Band gaps in a set of crystals of space group Cmmm that contain oxygen

In the following table I have gathered the band gaps of 13 crystals of space group Cmmm that contain oxygen, which were obtained from G0W0@PBE calculations carried out in VASP 6.6.1. These calculations start from crystal structures which had been relaxed with r2SCAN beforehand. While the other values come from the calculations, the mean atomic mass is fixed by the formula of each crystal.

```
crystal,band gap (eV),mean atomic mass (u)
Hf2SiGeO8,3.399,48.8
SiGeSn2O8,3.332,38.8
Zr3HfO8,4.823,48.3
TiGeO4,2.842,30.7
SiGeO4,5.700,27.5
HfSn3O8,1.976,55.2
CaZr2PbO6,3.762,52.6
HfSnO4,3.979,60.2
BaCaZr2O6,4.658,45.6
Ta2O5,3.424,63.1
GeSnO4,2.762,42.6
ZrGeO4,2.994,38.0
SnSiO4,4.317,35.1
```

Knowing the mean atomic mass of a crystal in this table does not give a clear indication of its band gap. Of all the crystals in the table, SiGeO4 has the largest band gap at 5.700 eV, while HfSn3O8 has the smallest band gap at 1.976 eV.